**Degree of spin polarisation near the Fermi level and Fermi velocity of crystals of the NiAs type**

This memo reports degree of spin polarisation near the Fermi level and Fermi velocity for 11 crystals of the NiAs type. All values come from PBE calculations in FLEUR MaX-R8.1. Before these runs, PBEsol relaxes each crystal structure.

```
crystal  degree of spin polarisation (%)  mean Fermi velocity (×10⁵ m/s)
CrAs                                22.9                           3.861
FePd                                62.8                           3.809
CoPt                                64.3                           3.678
CrTe                                38.9                           3.577
CrSe                                44.7                           3.379
CoAg                                71.2                           3.372
MnAs                                15.9                           3.359
CoPd                                73.7                           3.351
FeSb                                34.3                           3.328
FeSe                                37.2                           2.863
VSe                                 44.4                           2.657
```

These results do not tie the degree of spin polarisation near the Fermi level to the Fermi velocity in any consistent way. The Fermi velocity hardly separates CrSe (3.379 ×10⁵ m/s) from CoAg (3.372 ×10⁵ m/s), while the degree of spin polarisation near the Fermi level does: 44.7 % against 71.2 %. CrAs tops the table in Fermi velocity with 3.861 ×10⁵ m/s. VSe sits at the bottom with 2.657 ×10⁵ m/s.